# Data set of crystals that contain oxygen: band gap, density and effective electron mass

This table lists the band gap, density and effective electron mass of 14 crystals that contain oxygen. All values were calculated with PBE in SIESTA.

```
crystal            band gap (eV)  density (g/cm³)  electron mass (mₑ)
Sr4Sb2O (I4/mmm)            1.14             4.65                0.21
Na3LiC2O6 (Cm)              3.89             2.27                0.67
ZrAl2PbO6 (P-3m1)           0.78             5.85                1.46
Li3AlGaInO6 (Cm)            3.03             4.62                0.41
Na6BiSbO8 (P2)              0.94             4.61                0.42
LaYAl2O6 (P4/mmm)           3.12             5.84                0.51
Sr2MgWO6 (I4/m)             2.93             6.20                1.23
Bi2Sb2PClO4 (Cm)            0.80             6.89                0.36
BaZr2PbO6 (I-42m)           3.26             6.99                0.47
LuYMgO4 (I4mm)              3.19             6.89                0.54
ZrSi3O8 (Fmm2)              5.17             1.99                1.17
ScTaO4 (Pnc2)               3.52             6.74                1.48
ZrSnPb2O6 (P4mm)            1.93             8.08                0.44
HfSiSn2O8 (Cmmm)            1.63             6.85                0.27
```

Within this set, there is no clear link between band gap and density.